Work function and density of states near the Fermi level for a set of films with (010) faces

For 13 films with (010) faces, the work function and density of states near the Fermi level below were calculated with r2SCAN in VASP.

\begin{tabular}{lrrrr}
\hline
crystal & crystal structure & film & work function (eV) & DOS within 0.2 eV of the Fermi level (states/eV per atom) \\
\hline
VWSi4(010) & Cmmm & 7.8 Å & 4.41 & 0.6 \\
W2MoSi5Ge(010) & Cm & 6.8 Å & 4.28 & 0.7 \\
AlWO4(010) & P2\_1/c & 4.5 Å & 4.71 & 0.2 \\
IrWO4(010) & Cmmm & 10.0 Å & 4.60 & 0.4 \\
TiRuO4(010) & Cmmm & 9.9 Å & 5.91 & 0.3 \\
CuAsS(010) & Pnma & 7.5 Å & 5.18 & 0.3 \\
TaNb3O8(010) & Cmmm & 3.5 Å & 5.51 & 0.5 \\
Nb3CN2(010) & Amm2 & 18.3 Å & 4.29 & 0.4 \\
Hf4CN(010) & Cmmm & 11.3 Å & 3.50 & 0.6 \\
ScWO4(010) & Cmmm & 6.9 Å & 4.46 & 0.6 \\
Al3CoNiCu(010) & Amm2 & 8.2 Å & 4.76 & 0.5 \\
CrB4(010) & Pnnm & 8.2 Å & 5.97 & 0.3 \\
LaAu(010) & Cmcm & 5.7 Å & 2.64 & 1.2 \\
\hline
\end{tabular}

Crystals with a larger work function mostly have a lower density of states near the Fermi level. An exception: TaNb3O8(010) has a larger work function than AlWO4(010) (5.51 eV against 4.71 eV), and still its density of states near the Fermi level of 0.5 states/eV per atom is higher than that of AlWO4(010), 0.2 states/eV per atom. The work function ranges from 2.64 eV for LaAu(010) to 5.97 eV for CrB4(010).